Computed lattice parameter c and mean nearest-neighbour distance for a set of crystals of space group R3c

Each of the 11 crystals of space group R3c in this table has its lattice parameter c and mean nearest-neighbour distance from a rigid-ion Morse calculation run in LAMMPS.

| crystal | c (Å) | mean nearest-neighbour distance (Å) |
|---|---|---|
| TiNiO3 | 13.66 | 1.9391 |
| ZnSiO3 | 12.92 | 1.7715 |
| MgZrO3 | 14.47 | 2.0551 |
| ZnGeO3 | 13.25 | 1.8879 |
| ZnSnO3 | 14.20 | 2.0177 |
| ScAlO3 | 13.62 | 1.8755 |
| MgSnO3 | 14.21 | 2.0278 |
| CoSnO3 | 14.22 | 2.0274 |
| NiSnO3 | 14.20 | 2.0236 |
| TiZnO3 | 13.68 | 1.9370 |
| TiMnO3 | 13.49 | 1.9740 |

The largest lattice parameter c in the table belongs to MgZrO3, at 14.47 Å, and the smallest lattice parameter c to ZnSiO3, at 12.92 Å. As a rule, though not without exceptions, the lattice parameter c is larger where the mean nearest-neighbour distance is larger. One pair that goes against it is TiMnO3 and TiZnO3. Although TiMnO3 has the larger mean nearest-neighbour distance, 1.9740 Å compared with 1.9370 Å, its lattice parameter c of 13.49 Å is smaller than the 13.68 Å of TiZnO3.